## Results for crystals that contain gallium: maximum zone-centre phonon frequency without LO shift, Young's modulus and minimum optical phonon frequency

Using UPET with PET-MAD-S 1.6, I calculated the maximum zone-centre phonon frequency without LO shift, Young's modulus and minimum optical phonon frequency of 11 crystals that contain gallium, and these are the values.

```json
[
  {"crystal": "AlGa2P2N", "structure": "Cm", "max. phonon at Γ, no LO shift (cm⁻¹)": 648.2, "Young's modulus (GPa)": 158.8, "min. optical phonon at Γ (cm⁻¹)": 119.9},
  {"crystal": "AlGa4As4N", "structure": "R3m", "max. phonon at Γ, no LO shift (cm⁻¹)": 593.6, "Young's modulus (GPa)": 64.6, "min. optical phonon at Γ (cm⁻¹)": 46.2},
  {"crystal": "AlGa3P2N2", "structure": "Cmm2", "max. phonon at Γ, no LO shift (cm⁻¹)": 559.0, "Young's modulus (GPa)": 171.9, "min. optical phonon at Γ (cm⁻¹)": 131.7},
  {"crystal": "Al2GaBSb4", "structure": "Cm", "max. phonon at Γ, no LO shift (cm⁻¹)": 515.9, "Young's modulus (GPa)": 91.5, "min. optical phonon at Γ (cm⁻¹)": 55.4},
  {"crystal": "GaBBi2", "structure": "P3m1", "max. phonon at Γ, no LO shift (cm⁻¹)": 477.0, "Young's modulus (GPa)": 75.7, "min. optical phonon at Γ (cm⁻¹)": 43.6},
  {"crystal": "Al2Ga4SbAs5", "structure": "Pm", "max. phonon at Γ, no LO shift (cm⁻¹)": 368.7, "Young's modulus (GPa)": 93.1, "min. optical phonon at Γ (cm⁻¹)": 53.4},
  {"crystal": "Ga4Sb2AsP", "structure": "P-42m", "max. phonon at Γ, no LO shift (cm⁻¹)": 312.9, "Young's modulus (GPa)": 90.4, "min. optical phonon at Γ (cm⁻¹)": 65.7},
  {"crystal": "AlGa4Bi5", "structure": "I-4", "max. phonon at Γ, no LO shift (cm⁻¹)": 270.1, "Young's modulus (GPa)": 59.7, "min. optical phonon at Γ (cm⁻¹)": 49.3},
  {"crystal": "Ga2In2SbAs3", "structure": "R3m", "max. phonon at Γ, no LO shift (cm⁻¹)": 260.0, "Young's modulus (GPa)": 73.9, "min. optical phonon at Γ (cm⁻¹)": 37.8},
  {"crystal": "GaInAs2", "structure": "P3m1", "max. phonon at Γ, no LO shift (cm⁻¹)": 242.4, "Young's modulus (GPa)": 80.4, "min. optical phonon at Γ (cm⁻¹)": 54.0},
  {"crystal": "Ga3InSb4", "structure": "Pm", "max. phonon at Γ, no LO shift (cm⁻¹)": 214.5, "Young's modulus (GPa)": 68.8, "min. optical phonon at Γ (cm⁻¹)": 40.1}
]
```

Of all entries, AlGa3P2N2 shows the highest Young's modulus, at 171.9 GPa, while the lowest Young's modulus belongs to AlGa4Bi5, at 59.7 GPa. In general, where the minimum optical phonon frequency is higher, the Young's modulus tends to be higher too. Compared with Ga2In2SbAs3, AlGa4Bi5 has a higher minimum optical phonon frequency (49.3 cm⁻¹ against 37.8 cm⁻¹) and still a Young's modulus that is lower (59.7 GPa against 73.9 GPa). For the 3 crystals that contain phosphorus, the Young's modulus averages 140.4 GPa, while the others average 76.0 GPa. Some of these crystals exist only on paper, and calculations like these do not tell whether all of them can be made.